# Crystals that contain germanium: calculated product of resistivity and mean free path, Drude plasma energy and Poisson's ratio

For 12 crystals that contain germanium, the product of resistivity and mean free path, Drude plasma energy and Poisson's ratio were calculated in the unnamed plane-wave code at the PBEsol level and are listed below.

| crystal | structure | resistivity × mean free path (×10⁻¹⁶ Ω m²) | Drude plasma energy (eV) | Poisson's ratio |
|---|---|---|---|---|
| PdSiGe | I-4m2 | 8.13 | 7.096 | 0.455 |
| LiAuGe | P6_3/mmc | 11.82 | 6.543 | 0.364 |
| LiAgGe | P6_3/mmc | 11.51 | 6.420 | 0.357 |
| Ni2SiGe | Pmm2 | 12.62 | 5.340 | 0.337 |
| TiTaSi3Ge | C2 | 20.51 | 4.247 | 0.200 |
| TiTaGe2 | R-3m | 13.37 | 4.208 | 0.333 |
| SrRhGe3 | I4mm | 18.31 | 4.179 | 0.304 |
| SrMg2InGe | I4mm | 22.87 | 4.152 | 0.211 |
| TiVSi2Ge2 | F222 | 19.22 | 3.768 | 0.196 |
| WSiGe | Fdd2 | 18.60 | 3.477 | 0.290 |
| WMoSiGe | Pmm2 | 19.35 | 3.423 | 0.284 |
| ZrVGe2 | P4/mmm | 15.61 | 3.128 | 0.368 |

At the top of the Poisson's ratio range sits PdSiGe with 0.455. At the bottom is TiVSi2Ge2 with 0.196. As a general tendency, a larger product of resistivity and mean free path goes with a lower Poisson's ratio in this table. One exception: SrMg2InGe has the larger product of resistivity and mean free path (22.87 ×10⁻¹⁶ Ω m² against 19.22 ×10⁻¹⁶ Ω m² for TiVSi2Ge2), yet its Poisson's ratio (0.211) is higher than that of TiVSi2Ge2 (0.196).